The following table gives calculated values for the volume per atom and Debye temperature of 10 crystals that contain tellurium. The calculations were carried out in CP2K with LDA.

```
crystal         structure  volume per atom (Å³)  elastic Debye temperature (K)
Rb2Te        antifluorite                  47.8                            118
RbKTe        half-Heusler                  45.1                            133
Hg4TeS3             P-43m                  26.9                            150
CdTe          zinc blende                  33.6                            166
Cd2TeS                R3m                  28.8                            185
GeSn2TeSe3             Cm                  25.7                            194
Cu2HgSiTe4           Ama2                  27.1                            208
GaTe            rock salt                  24.1                            226
GeTe                  R3m                  26.0                            257
Ge2Sn2TeSe3        P4/mmm                  24.6                            278
```

In most cases, a crystal whose Debye temperature is higher has a volume per atom that is smaller. The tendency does not hold for every pair. Compare Cd2TeS and Hg4TeS3: Cd2TeS has the higher Debye temperature (185 K against 150 K), while its volume per atom is larger (28.8 Å³ against 26.9 Å³).